### Distance to the site's neighbours, change in volume per atom and maximum gap near the Fermi level of point defects in crystals that contain nitrogen from calculation

For this numerical experiment the distance to the site's neighbours, change in volume per atom and maximum gap near the Fermi level of 14 point defects in crystals that contain nitrogen were calculated with r2SCAN, using the unnamed plane-wave code, and the results are collected in the following table.

```
crystal     crystal structure                      defect  mean distance to neighbours (Å)  change in volume (%)  max. gap near the Fermi level (eV)
YScInN3                  P3m1  La-doped, cell of 36 atoms                            2.469                  1.56                                 1.3
Al3Ga2InN6                 Pm  Se-doped, cell of 24 atoms                            2.372                  6.82                                 1.0
Hf3N4                   I-43d  Mg-doped, cell of 56 atoms                            2.370                 -0.09                                 1.5
YSc2InN4               I4/mmm  Hf-doped, cell of 32 atoms                            2.275                 -0.02                                 1.0
CdCN2                    R-3m                      25% Ga                            2.253                 -4.00                                 1.1
Mg3BN3                 P4/mmm   O-doped, cell of 56 atoms                            2.180                 -0.44                                 0.8
Ta3N5                    Cmcm                    8.33% Sn                            2.161                  1.03                                 1.8
Zn3N2                    Ia-3  Li-doped, cell of 40 atoms                            2.133                 -0.72                                 0.3
Li4HN                  I4_1/a   O-doped, cell of 60 atoms                            2.064                 -0.37                                 2.5
GaN                  wurtzite                    4.17% Re                            2.027                  0.88                                 2.5
Ge3N4                  P6_3/m   O-doped, cell of 42 atoms                            1.918                  1.40                                 2.3
Zn2GaNO2               Cmc2_1  Ge-doped, cell of 36 atoms                            1.834                  0.76                                 1.5
AlBN2                    P3m1                    8.33% Si                            1.829                  1.88                                 4.7
MgZnSi2N4                P2_1   O-doped, cell of 32 atoms                            1.712                  1.60                                 3.4
```

As a rule, though not without exceptions, the crystals with a larger distance to the site's neighbours are those with a smaller maximum gap near the Fermi level. One pair that departs from this trend is La-doped YScInN3 and Li-doped Zn3N2. Although the distance to the site's neighbours of La-doped YScInN3 is larger (2.469 Å compared with 2.133 Å), its maximum gap near the Fermi level of 1.3 eV is larger than the 0.3 eV found for Li-doped Zn3N2.

Although the distance to the site's neighbours is almost identical for Ge-doped Zn2GaNO2 (1.834 Å) and AlBN2 with 8.33% Si (1.829 Å), their maximum gap near the Fermi level differs markedly, at 1.5 eV against 4.7 eV. If only the 3 crystals that contain indium are considered, the average distance to the site's neighbours is 2.372 Å, whereas the other crystals give an average of 2.044 Å.